The following table contains calculated values: the work function and density of states near the Fermi level of 8 films that contain copper, obtained with BLYP in VASP. The geometries entering these calculations come from an earlier relaxation with PBEsol.

```
crystal,crystal structure,film,work function (eV),DOS within 0.2 eV of the Fermi level (states/eV per atom)
TlCu2Se2(100),I4/mmm,3.8 Å,4.64,0.30
CuAuSn2(010),Imm2,15.7 Å,4.20,0.44
Cu2GeSe2S(100),Imm2,11.7 Å,4.92,0.44
CuO(101),P4_2/mmc,5.0 Å,5.39,0.64
CoCuAg(001),–,"11 Å, Ag at the surface",4.44,0.84
CoCu2(001),–,"11 Å, Cu at the surface",4.34,0.90
CoCuRu(001),–,"11 Å, Ru at the surface",4.90,1.04
CoNiCu(001),–,"11 Å, Ni at the surface",4.44,1.16
```

The highest density of states near the Fermi level is found for CoNiCu(001) and the lowest for TlCu2Se2(100). For this set, the density of states near the Fermi level and the work function appear to be unrelated. Separating the 4 crystals that contain cobalt from the others gives mean densities of states near the Fermi level of 0.98 states/eV per atom and 0.46 states/eV per atom, respectively.